## Chlorine-doped crystals: distance to the site's neighbours and change in volume per atom

Here are 8 chlorine-doped crystals, each with its distance to the site's neighbours and change in volume per atom. The numbers come from calculations with PBE, run in VASP.

```
crystal     crystal structure                                                             defect  mean distance to neighbours (Å)  change in volume (%)
PbS                 rock salt                                         Cl-doped, cell of 32 atoms                             3.14                   0.8
ZrTiO4                 Pmc2_1                                         Cl-doped, cell of 24 atoms                             2.58                  -0.8
ReWO6                  P4/mmm                                         Cl-doped, cell of 32 atoms                             2.38                   1.4
FeS2                     Pnnm  Cl-doped, +2% biaxial strain in the (001) plane, cell of 24 atoms                             2.40                   0.6
Cs2SnI4Br2             I4/mmm                                         Cl-doped, cell of 36 atoms                             2.50                  -0.4
SiSn3O8                   R-3                                         Cl-doped, cell of 24 atoms                             2.46                  11.9
ZnHgTeS                   R3m                                         Cl-doped, cell of 32 atoms                             3.02                   2.6
ZrSiS                  P4/nmm                                         Cl-doped, cell of 24 atoms                             2.77                   0.5
```

At the top of the change in volume per atom scale sits Cl-doped SiSn3O8, with 11.9 %. At the bottom sits Cl-doped ZrTiO4, with -0.8 %. Sorting the crystals by distance to the site's neighbours does not sort them by change in volume per atom in any recognisable way.